In the following table, 12 films with (0001) faces are compared by their work function, mean nearest-neighbour distance, density of states near the Fermi level and surface energy. These values come from calculations with PBEsol in the unnamed code.

| crystal | crystal structure | film | work function (eV) | mean nearest-neighbour distance (Å) | DOS within 0.2 eV of the Fermi level (states/eV per atom) | surface energy (J/m²) |
|---|---|---|---|---|---|---|
| SnPb3(0001) | P6_3/mmc | 14.1 Å | 3.777 | 3.282 | 0.73 | 0.4 |
| InAuSn(0001) | R-3m | 15.3 Å | 4.184 | 2.839 | 0.42 | 0.5 |
| BaMo3Se3(0001) | P6_3/m | 11.2 Å | 3.275 | 2.672 | 0.63 | 1.0 |
| Pt2Bi3Sb(0001) | R-3 | 11.9 Å | 4.143 | 2.734 | 0.61 | 1.0 |
| Ga3Pt2(0001) | P-3m1 | 21.0 Å | 4.487 | 2.544 | 0.22 | 1.2 |
| HfSn2(0001) | P6_222 | 7.6 Å | 4.066 | 2.974 | 0.83 | 1.4 |
| Al4CoIr2(0001) | R-3m | 6.6 Å | 4.399 | 2.471 | 0.52 | 1.7 |
| Fe3Sn(0001) | P6_3/mmc | 8.5 Å | 4.638 | 2.498 | 0.75 | 1.7 |
| Mn3Sn(0001) | P6_3/mmc | 4.2 Å | 4.531 | 2.520 | 1.41 | 1.9 |
| V2O3(0001) | R-3c | 4.7 Å | 3.247 | 1.813 | 0.75 | 1.9 |
| Ti4Al3(0001) | P6_3/m | 11.2 Å | 4.371 | 2.713 | 1.02 | 1.9 |
| Ti(0001) | hcp | 11.5 Å | 4.561 | 2.745 | 1.42 | 2.2 |

As a rough trend, the surface energy is higher for crystals whose density of states near the Fermi level is higher. SnPb3(0001) departs from this tendency: its density of states near the Fermi level is higher than that of Ga3Pt2(0001) (0.73 states/eV per atom against 0.22 states/eV per atom), yet its surface energy is lower (0.4 J/m² against 1.2 J/m²). Among these crystals, the density of states near the Fermi level is highest for Ti(0001) (1.42 states/eV per atom) and lowest for Ga3Pt2(0001) (0.22 states/eV per atom).